For 10 sheets that contain sulfur, effective electron mass and minimum direct gap were calculated with LDA in SIESTA and are tabulated below. The underlying crystal structures were obtained by relaxation with r2SCAN+D3(BJ).

| crystal | form | electron mass (mₑ) | minimum direct gap (eV) |
|---|---|---|---|
| HfSeS | 3 layers | 0.33 | 0.581 |
| Hf2Se3S | single layer | 0.34 | 0.696 |
| In2SeS | 4 layers | 0.15 | 0.771 |
| SnSeS | 5 layers | 0.34 | 0.822 |
| ZrHfTiS6 | single layer | 0.52 | 1.009 |
| Sb4Se3S3 | single layer | 0.23 | 1.195 |
| WMoSeS3 | 2 layers | 0.40 | 1.371 |
| ZrS2 | 2 layers | 0.50 | 1.517 |
| WMoSe2S2 | single layer | 0.43 | 1.545 |
| PtSn2S6 | 2 layers | 0.69 | 1.645 |

The effective electron mass ranges from 0.15 mₑ for In2SeS to 0.69 mₑ for PtSn2S6. Crystals with a larger effective electron mass mostly have a larger minimum direct gap as well. One departure: Hf2Se3S exceeds Sb4Se3S3 in effective electron mass (0.34 mₑ against 0.23 mₑ), while its minimum direct gap of 0.696 eV is smaller than the 1.195 eV of Sb4Se3S3. Crystals that contain selenium (7 in total) average 0.32 mₑ in effective electron mass, the others 0.57 mₑ.